We used VASP with PBEsol to calculate the maximum gap near the Fermi level and maximum shift of a host atom of 14 gallium interstitials in crystals that contain phosphorus. The table shows the values.

```
crystal     crystal structure                             defect  max. gap near the Fermi level (eV)  max. shift of a host atom (Å)
Al4GaP5                  Imm2  Ga interstitial, cell of 31 atoms                                0.71                          0.221
GaIn4P5                   R3m  Ga interstitial, cell of 31 atoms                                0.39                          0.093
AlGa2P3                  P3m1  Ga interstitial, cell of 37 atoms                                1.13                          0.139
Ga2InP3                  P3m1  Ga interstitial, cell of 25 atoms                                0.35                          0.150
AlGa2AsP2                P3m1  Ga interstitial, cell of 25 atoms                                0.46                          0.184
AlGaIn2P4                Pmm2  Ga interstitial, cell of 33 atoms                                0.76                          0.112
AlGa3P4                  Pmm2  Ga interstitial, cell of 33 atoms                                1.04                          0.266
AlGa2As2P                  Pm  Ga interstitial, cell of 25 atoms                                0.33                          0.173
Ga3As2P                  P3m1  Ga interstitial, cell of 25 atoms                                0.30                          2.350
GaP               zinc blende  Ga interstitial, cell of 33 atoms                                0.57                          0.103
Al4GaAsP4                  Cm  Ga interstitial, cell of 31 atoms                                0.98                          0.244
Ga4As3P                  Pmm2  Ga interstitial, cell of 33 atoms                                0.72                          0.186
Al5GaSb4P2                 Cm  Ga interstitial, cell of 37 atoms                                0.51                          0.146
GaAlP2                   P3m1  Ga interstitial, cell of 37 atoms                                1.27                          0.126
```

Of all entries, the Ga interstitial in Ga3As2P has the largest maximum shift of a host atom (2.350 Å). The Ga interstitial in GaIn4P5 has the smallest (0.093 Å). We find no clear link between the maximum gap near the Fermi level and the maximum shift of a host atom here.